Crystals that contain potassium with their calculated formation energy, Poisson's ratio, Debye temperature and mean nearest-neighbour distance

Listed are 9 crystals that contain potassium and their formation energy, Poisson's ratio, Debye temperature and mean nearest-neighbour distance. The calculations used PBE and were carried out in the unnamed code.

```
crystal,formation energy (eV/atom),Poisson's ratio,elastic Debye temperature (K),mean nearest-neighbour distance (Å)
KLaNb2O6 (P4/mmm),-2.728,0.296,537,2.18
KScTi2O6 (Fm-3m),-2.650,0.269,727,2.10
KHf2TiO6 (Fm-3m),-2.437,0.281,488,2.22
KCl (rock salt),-1.999,0.262,228,3.19
RbK3Ni2O4 (Amm2),-1.153,0.283,254,2.13
Rb3KNi2O4 (Amm2),-1.136,0.290,218,2.17
KBiS2 (R-3m),-0.814,0.250,242,2.96
K4GeCS6 (P-62m),-0.720,0.329,199,2.37
K2NaAlP2 (Ibam),-0.573,0.224,318,2.80
```

Among these crystals, KScTi2O6 has the highest Debye temperature (727 K) and K4GeCS6 the lowest Debye temperature (199 K). Where the Debye temperature is higher, the formation energy is mostly lower. Compare K2NaAlP2 with KCl. With 318 K against 228 K, K2NaAlP2 has the higher Debye temperature. Its formation energy, however, is higher, at −0.573 eV/atom against −1.999 eV/atom. Splitting the table helps here. The 5 crystals that contain oxygen have a mean Debye temperature of 445 K, the others one of 247 K.

Whether all of these crystals can be made is not answered by such calculations. Some exist only on paper.